Calculated extinction coefficient at 193 nm, mean nearest-neighbour distance and band gap of crystals that contain scandium

Below are 8 crystals that contain scandium. For each one, VASP 6.6.1 calculations at the HSE06 level give the extinction coefficient at 193 nm, mean nearest-neighbour distance and band gap shown.

```
crystal	structure	extinction coefficient at 193 nm	mean nearest-neighbour distance (Å)	band gap (eV)
Sc2CuAgS4	I-4	1.29	2.409	2.5
ScGa3N4	P-43m	1.06	1.979	3.7
ScB3N4	P-43m	0.60	1.689	4.2
Sc3Ga5N8	I-4m2	1.59	1.987	3.4
ScN	zinc blende	1.31	2.110	3.6
ScAgS2	I-42d	1.38	2.483	2.9
Sc2CuAgS4	P222_1	1.28	2.421	2.4
ScAg2AsS4	P2/m	2.05	2.618	0.8
```

You can see a tendency for the mean nearest-neighbour distance to be larger where the extinction coefficient at 193 nm is higher. Sc3Ga5N8 and Sc2CuAgS4 (P222_1) go against the tendency. The extinction coefficient at 193 nm of Sc3Ga5N8 is higher (1.59, compared with 1.28), and still its mean nearest-neighbour distance is smaller: 1.987 Å compared with 2.421 Å. Split the table into the 4 crystals that contain sulfur and the rest. The mean extinction coefficient at 193 nm is 1.50 in the first group and 1.14 in the second.